### Crystals that contain tin: calculated volumes per atom

Listed here are 8 crystals that contain tin together with their volumes per atom, as calculated in UPET at the PET-OMat-S level. Mean atomic masses are taken from the chemical formula rather than from the calculations.

| crystal | volume per atom (Å³) | mean atomic mass (u) |
|---|---|---|
| TiSi3SnC3 (P3m1) | 14.1 | 35.86 |
| YMgGaSnN4 (Pm) | 14.6 | 44.71 |
| HfSnSO2 (P4/mmm) | 17.4 | 72.25 |
| LiMgPdSn (P-42m) | 17.5 | 64.09 |
| V4Ge5Sn (Imm2) | 17.8 | 68.56 |
| VSn2 (P6_422) | 19.8 | 96.12 |
| AuPd2Sn2 (P3m1) | 20.2 | 129.45 |
| Cu2SnTe3 (Imm2) | 29.4 | 104.77 |

Of the crystals listed, Cu2SnTe3 has the largest volume per atom (29.4 Å³) and TiSi3SnC3 the smallest (14.1 Å³). There is a broad tendency for the mean atomic mass and the volume per atom to rise together, with some exceptions. The tendency does not hold for HfSnSO2 and LiMgPdSn. Although HfSnSO2 has a higher mean atomic mass (72.25 u, against 64.09 u for LiMgPdSn), its volume per atom of 17.4 Å³ is smaller than the 17.5 Å³ of LiMgPdSn.